**Crystals of space group I-4: calculated band gaps**

Using HSE06 in the unnamed plane-wave code, we calculated the band gaps of 11 crystals of space group I-4, which the table below summarizes. Prior to these calculations, the structures were relaxed with r2SCAN. The column of mean atomic mass is determined by the formula, not by the calculations.

| crystal | mean atomic mass (u) | band gap (eV) |
|---|---|---|
| ZnAu2SiSe4 | 100.41 | 0.84 |
| Cd2GeSnAs4 | 89.48 | 0.34 |
| MgCdGe2P4 | 50.73 | 2.15 |
| ZnCu2GeTe4 | 96.94 | 0.54 |
| ZrHfTiGeO8 | 43.18 | 3.93 |
| GaCuHg2S4 | 82.84 | 0.98 |
| ZrHfGe2O8 | 45.25 | 5.93 |
| AgSnBO4 | 43.06 | 2.40 |
| AlGaAg2S4 | 55.09 | 2.71 |
| HfGe2SnO8 | 47.54 | 4.25 |
| AgGeBO4 | 36.47 | 3.62 |

The band gap is largest for ZrHfGe2O8 (5.93 eV) and smallest for Cd2GeSnAs4 (0.34 eV). Crystals with a higher mean atomic mass tend to have a smaller band gap. Compared with AgGeBO4, ZrHfGe2O8 has a higher mean atomic mass (45.25 u against 36.47 u) but a larger band gap (5.93 eV against 3.62 eV), contrary to the trend.